**Calculated maximum atomic spin moment, gap between filled and empty levels, defect formation energy and maximum shift of a host atom across point defects in crystals that contain oxygen**

Below are calculated maximum atomic spin moment, gap between filled and empty levels, defect formation energy and maximum shift of a host atom for 8 point defects in crystals that contain oxygen. The calculations used r2SCAN and ran in VASP.

```
crystal	crystal structure	defect	max. spin moment of an atom (μB)	gap between filled and empty levels (eV)	defect formation energy (eV)	max. shift of a host atom (Å)
LaYO3	P3m1	La vacancy, cell of 29 atoms	0.26	0.00	13.6	0.64
BaTiO3	Pm	O vacancy (next to 1 Ti), cell of 29 atoms	0.24	0.00	5.7	0.32
SrTiO3	cubic perovskite	Sr vacancy, cell of 34 atoms	0.11	0.00	9.6	0.09
La2Sn2O7	Fd-3m	O vacancy (next to 4 La), cell of 43 atoms	0.00	0.04	7.6	0.02
MgScGaO4	Imma	Mg vacancy, cell of 27 atoms	0.43	0.43	9.5	0.20
Zr3SiO8	P-43m	Si vacancy, cell of 47 atoms	0.69	0.44	14.6	0.29
HfTiO4	Pmc2_1	Ti vacancy, cell of 23 atoms	0.74	0.64	16.4	1.12
Li2ZrTeO6	R3	Te vacancy, cell of 39 atoms	0.73	1.13	13.9	0.52
```

- At the top for maximum atomic spin moment stands the Ti vacancy in HfTiO4, with 0.74 μB. At the bottom stands the O vacancy in La2Sn2O7, with 0.00 μB.
- In most cases, the crystal with the higher defect formation energy also has the larger maximum atomic spin moment.
- The tendency does not hold for the La vacancy in LaYO3 and the Mg vacancy in MgScGaO4. With 13.6 eV against 9.5 eV, the La vacancy in LaYO3 has the higher defect formation energy, but with 0.26 μB against 0.43 μB, its maximum atomic spin moment is smaller.

Two points about the defects. They are neutral, and their energies are for atoms exchanged with the pure elements.